Densities calculated for crystals that contain tin

In this example, 9 crystals that contain tin are compared. Their densities were calculated with PBE, using the unnamed plane-wave code. Unlike the other values, the mean atomic mass is not a calculated result. It is taken from the formula.

```
crystal	structure	mean atomic mass (u)	density (g/cm³)
La3Sn4	Cmcm	127.37	6.7
Sn3PbSe4	Pm-3m	109.90	6.4
HfTiNi2Sn2	Pmn2_1	96.86	8.8
HfSiSnC	P3m1	84.32	7.3
Si5Ge10Sn	Imm2	61.59	4.4
GeSnO2	Imma	55.83	5.4
Ba2TiSnO6	Fm-3m	53.72	6.5
Na2Sn2O5	P4/mmm	40.38	4.7
Si7Sn	Pm	39.41	3.0
```

It can be seen that density and mean atomic mass mostly rise together: the crystals with a higher density usually have a higher mean atomic mass. Not all crystals follow the trend, as HfTiNi2Sn2 and La3Sn4 show. The density is higher for HfTiNi2Sn2 (8.8 g/cm³ versus 6.7 g/cm³), but the mean atomic mass of HfTiNi2Sn2, 96.86 u, is lower than that of La3Sn4, 127.37 u. Why is La3Sn4 less dense than HfTiNi2Sn2 when its atoms are heavier? The atoms of La3Sn4 take up more room (31.4 Å³ compared with 18.4 Å³), and this outweighs the greater mass. A second case of this kind is given by HfSiSnC and Sn3PbSe4. The density is 7.3 g/cm³ for HfSiSnC and 6.4 g/cm³ for Sn3PbSe4, so it is higher for HfSiSnC. The mean atomic mass, however, is 84.32 u for HfSiSnC and 109.90 u for Sn3PbSe4, which means that it is lower for HfSiSnC. Density is mean atomic mass divided by volume per atom. Sn3PbSe4 has the heavier atoms, but its volume per atom of 28.4 Å³ exceeds the 19.1 Å³ of HfSiSnC, and this makes Sn3PbSe4 the less dense crystal. For the 3 crystals that contain silicon, the density averages 4.9 g/cm³. The remaining crystals average 6.4 g/cm³. The highest density in the table is found for HfTiNi2Sn2 (8.8 g/cm³), and the lowest density for Si7Sn (3.0 g/cm³). Sn3PbSe4 and Ba2TiSnO6 have nearly the same density, 6.4 g/cm³ and 6.5 g/cm³, but clearly different values of mean atomic mass: 109.90 u for Sn3PbSe4 and 53.72 u for Ba2TiSnO6.